## Table of longitudinal speed of sound, mean nearest-neighbour distance and elastic constant C44 for crystals of space group R3m

The table lists the longitudinal speed of sound, mean nearest-neighbour distance and elastic constant C44 of 14 crystals of space group R3m, calculated with PBEsol in the unnamed code. The mean atomic mass follows from the chemical formula alone and did not need any calculation.

```
crystal	mean atomic mass (u)	longitudinal speed of sound (km/s)	mean nearest-neighbour distance (Å)	C44 (GPa)
ZnSiN2	30.4	8.0	1.78	77.07
Ga2In3As3P2	77.1	4.6	2.49	29.76
SrZnGaPt	104.5	3.6	2.69	15.69
Pb2ClF3	84.5	3.0	2.52	9.75
Zn2Cd3Te3S2	91.5	3.6	2.55	14.73
Al5SbAs3P	51.2	5.8	2.45	32.81
Na3TaSe3S	64.9	2.2	2.52	6.37
GaIn6As7	91.6	4.1	2.59	24.34
Zn3CdSeS3	60.5	4.8	2.37	23.74
InAuTe2	141.7	3.0	2.75	8.65
CsClO3	43.3	2.7	1.84	8.29
AlGa3InP5	50.6	6.0	2.37	40.02
AlB3As2P2	33.9	7.1	2.06	29.93
ZnInAsSe	83.5	4.1	2.49	22.75
```

A higher longitudinal speed of sound mostly goes with a higher elastic constant C44 in this table. Zn3CdSeS3 goes against this tendency. Its longitudinal speed of sound is higher than that of Ga2In3As3P2 (4.8 km/s against 4.6 km/s), yet its elastic constant C44, 23.74 GPa, is lower than the 29.76 GPa of Ga2In3As3P2. Looking at the elastic constant C44 column, the highest value belongs to ZnSiN2 (77.07 GPa) and the lowest to Na3TaSe3S (6.37 GPa). Keep in mind that some of these crystals exist only on paper. Whether each of them can be made is not something these calculations tell us.